Calculated effective hole mass and minimum direct gap for 8 crystals of four elements follow. Method: PBE, program: CP2K. The crystal structures used here had been relaxed with r2SCAN. Atomic masses were taken from the formulas. They are not calculation output.

```
crystal             hole mass (mₑ)  mean atomic mass (u)  minimum direct gap (eV)
HfSiSn2O8 (Pmmm)               2.2                    48                    1.576
BaTiFe2O6 (R3)                 1.8                    39                    0.970
Hf2SiGeO8 (Imm2)               1.7                    49                    2.537
SiGeSnS6 (Cc)                  1.3                    46                    1.932
La2ScAlO6 (P4/mmm)             0.8                    45                    2.801
Mg3Pb3Se4S2 (P4mm)             0.4                    90                    1.063
Mg3Zn2Cd3Se8 (Pm)              0.3                    73                    1.203
Sn4Te2SeS (Pm)                 0.3                   105                    0.796
```

A higher mean atomic mass generally goes with a smaller effective hole mass, though not in every case. The tendency does not hold for HfSiSn2O8 and La2ScAlO6. Despite a higher mean atomic mass (48 u against 45 u), HfSiSn2O8 has a larger effective hole mass, 2.2 mₑ against 0.8 mₑ.